My calculations with r2SCAN in VASP gave the band gap, electron affinity and ionisation energy of the 12 films that contain sodium shown in the table.

```
crystal          crystal structure    film  band gap (eV)  electron affinity (eV)  ionisation energy (eV)
KNaTe(001)                    Pnma  13.9 Å            2.4                   1.245                    3.63
NaH(001)                 rock salt  16.8 Å            3.9                   0.581                    4.43
NaSb(001)                   P2_1/c  11.0 Å            1.1                   2.442                    3.57
NaBiS2(11-20)                 R-3m   8.1 Å            2.2                   2.759                    4.94
NaYS2(11-20)                  R-3m   4.0 Å            3.6                   2.244                    5.83
NaLuSeS(110)                I4_1md  11.9 Å            2.5                   2.617                    5.14
NaLuS2(11-20)                 R-3m   7.7 Å            3.0                   2.336                    5.32
NaBeAs(11-20)             P6_3/mmc   7.6 Å            2.1                   2.690                    4.76
NaLiSiH6(110)                F-43m   7.5 Å            2.3                   2.561                    4.82
Na3Sb(110)                   Fm-3m  10.7 Å            0.7                   2.682                    3.36
Na3In2CoO6(010)               C2/m  14.1 Å            1.2                   2.897                    4.08
NaCoO2(11-20)                 R-3m   5.8 Å            0.5                   3.160                    3.68
```

The ionisation energy ranges from 3.36 eV for Na3Sb(110) to 5.83 eV for NaYS2(11-20). Crystals with a larger band gap mostly have a higher ionisation energy as well, though this is a tendency and not a strict rule. An example that breaks the pattern is KNaTe(001) compared with NaBeAs(11-20). Its band gap (2.4 eV) is larger than that of NaBeAs(11-20) (2.1 eV), and still its ionisation energy (3.63 eV) is lower than the 4.76 eV of NaBeAs(11-20). If I only take the 4 crystals that contain sulfur, the mean ionisation energy is 5.31 eV. The other crystals give a mean of 4.04 eV.